Screening results: formation energy and mean nearest-neighbour distance for crystals of space group C2/m

This table brings together the formation energy and mean nearest-neighbour distance of 10 crystals of space group C2/m. The numbers come from calculations with PBE in the unnamed plane-wave code. The column with the mean atomic mass needs no calculation, since it follows from the chemical formula.

| crystal | formation energy (eV/atom) | mean nearest-neighbour distance (Å) | mean atomic mass (u) |
|---|---|---|---|
| CdPb5Te6 | −0.38 | 3.1989 | 159.50 |
| Bi3Sb4Br3 | −0.11 | 2.9691 | 135.37 |
| CsYAg8 | 0.03 | 2.9248 | 108.48 |
| Nb2Se5 | −0.45 | 2.4332 | 82.95 |
| Hf2Nb5N7 | −1.18 | 2.1956 | 65.68 |
| La4ZnPdO8 | −2.56 | 2.1540 | 61.10 |
| Zr3HfO8 | −3.39 | 2.1087 | 48.35 |
| Co4PtSi10 | −0.47 | 2.3170 | 47.44 |
| Al5Ni3Cu2 | −0.46 | 2.4328 | 43.81 |
| Sc7AlN8 | −1.77 | 2.2054 | 28.36 |

At the top of the range, the mean nearest-neighbour distance of CdPb5Te6 is largest, at 3.1989 Å. At the bottom sits Zr3HfO8, with 2.1087 Å. The mean nearest-neighbour distance and the formation energy follow each other fairly well. A larger mean nearest-neighbour distance usually means a higher formation energy. Compare CdPb5Te6 with CsYAg8: the mean nearest-neighbour distance is larger for CdPb5Te6 (3.1989 Å against 2.9248 Å), while the formation energy is lower (−0.38 eV/atom against 0.03 eV/atom).